Listed below are 10 elemental crystals together with their volume per atom and density. The values come from MACE-MPA-0 calculations performed in MACE 0.3.16.

\begin{tabular}{lrrr}
\hline
crystal & structure & volume per atom (Å³) & density (g/cm³) \\
\hline
Bi & bcc & 31.383 & 11.06 \\
Pd & Cmcm & 16.191 & 10.91 \\
Si & Pm-3m & 15.960 & 2.92 \\
Ta & I4/mmm & 18.541 & 16.21 \\
Bi & C2/m & 34.837 & 9.96 \\
Sn & fcc & 27.475 & 7.17 \\
Ni & bcc & 10.909 & 8.93 \\
Nb & fcc & 18.758 & 8.22 \\
Au & I4/mmm & 18.219 & 17.95 \\
Sb & bcc & 26.812 & 7.54 \\
\hline
\end{tabular}

Of all entries, Bi (C2/m) shows the largest volume per atom (34.837 Å³). At the other end stands Ni, with 10.909 Å³. Comparing the density with the volume per atom across the table reveals no consistent pattern.

For any crystal, the density follows from two quantities: the mean atomic mass, in u, and the volume per atom, in Å³. Their ratio, multiplied by 1.6605, is the density in g/cm³. Bi (bcc) and Pd have nearly the same density (11.06 g/cm³ and 10.91 g/cm³) but clearly different volumes per atom (31.383 Å³ and 16.191 Å³).